### Calculated values of substitution energy and distance to the site's neighbours for germanium-doped crystals that contain selenium

The following table holds the substitution energy and distance to the site's neighbours of 7 germanium-doped crystals that contain selenium. Each value was obtained from a SevenNet-l3i5+D3(BJ) calculation in SevenNet.

```json
[
  {"crystal": "Cu2ZnSnSe4", "crystal structure": "I-4", "defect": "Ge-doped, cell of 32 atoms", "substitution energy (eV)": 0.29, "mean distance to neighbours (Å)": 2.44},
  {"crystal": "Cu2HgSiSe4", "crystal structure": "I-4", "defect": "Ge-doped, cell of 32 atoms", "substitution energy (eV)": 0.33, "mean distance to neighbours (Å)": 2.42},
  {"crystal": "ScSiSe3", "crystal structure": "–", "defect": "Ge-doped, sheet, cell of 40 atoms", "substitution energy (eV)": 0.52, "mean distance to neighbours (Å)": 2.38},
  {"crystal": "Ga4Se3S", "crystal structure": "P3m1", "defect": "Ge-doped, cell of 32 atoms", "substitution energy (eV)": 0.54, "mean distance to neighbours (Å)": 2.47},
  {"crystal": "SnSe2", "crystal structure": "CdI2 type", "defect": "Ge-doped, cell of 27 atoms", "substitution energy (eV)": 0.69, "mean distance to neighbours (Å)": 2.61},
  {"crystal": "GaInSe2", "crystal structure": "P6_3mc", "defect": "Ge-doped, −1.5% biaxial strain in the (0001) plane, cell of 32 atoms", "substitution energy (eV)": 0.72, "mean distance to neighbours (Å)": 2.57},
  {"crystal": "Ga2In2Se3S", "crystal structure": "P3m1", "defect": "Ge-doped, cell of 32 atoms", "substitution energy (eV)": 0.77, "mean distance to neighbours (Å)": 2.59}
]
```

The substitution energy is highest for Ge-doped Ga2In2Se3S (0.77 eV). It is lowest for Ge-doped Cu2ZnSnSe4 (0.29 eV). Where the substitution energy is higher, the distance to the site's neighbours is usually larger too. One exception is Ge-doped ScSiSe3. Its substitution energy of 0.52 eV exceeds the 0.29 eV of Ge-doped Cu2ZnSnSe4, but its distance to the site's neighbours (2.38 Å) is smaller than that of Ge-doped Cu2ZnSnSe4 (2.44 Å). Averaged over the 3 crystals that contain gallium, the substitution energy is 0.68 eV. For the remaining crystals the mean is 0.46 eV. All defects considered here carry no charge. Their energies are given for exchange of atoms with the pure elements.